Computed longitudinal speed of sound, minimum optical phonon frequency and elastic constant C13 for crystals that contain carbon

Below are longitudinal speed of sound, minimum optical phonon frequency and elastic constant C13 for 10 crystals that contain carbon. All numbers come from our own PBE calculations in the unnamed plane-wave code.

```
crystal    structure  longitudinal speed of sound (km/s)  min. optical phonon at Γ (cm⁻¹)  C13 (GPa)
HgSnCO           R3m                               4.349                             33.5         58
CO2         P4_12_12                               9.900                            152.8         59
Ta2SiC        P4/mmm                               5.572                            -28.0         80
TiNbAlC       P6_3mc                               7.729                             86.0         89
Sc2CN           R-3m                               8.660                            210.9        102
Zr3Ta2C5        R-3m                               7.394                             81.5        148
WMoC           I-4m2                               6.415                            126.7        164
AlW3C2      P6_3/mmc                               5.312                             29.1        177
NbMo3C2N2       P3m1                               8.534                            133.4        177
Ta5W2C7         R-3m                               6.378                             43.1        220
```

- The longitudinal speed of sound and the minimum optical phonon frequency tend to rise together here: a higher longitudinal speed of sound usually comes with a higher minimum optical phonon frequency.
- Compare Ta2SiC with HgSnCO: the longitudinal speed of sound of Ta2SiC is higher (5.572 km/s against 4.349 km/s), and still its minimum optical phonon frequency is lower, at -28.0 cm⁻¹ against 33.5 cm⁻¹.
- CO2 has the highest longitudinal speed of sound in the table, at 9.900 km/s, and HgSnCO the lowest, at 4.349 km/s.

The table lists imaginary frequencies as negative numbers. Where one appears, the structure is not stable in this form.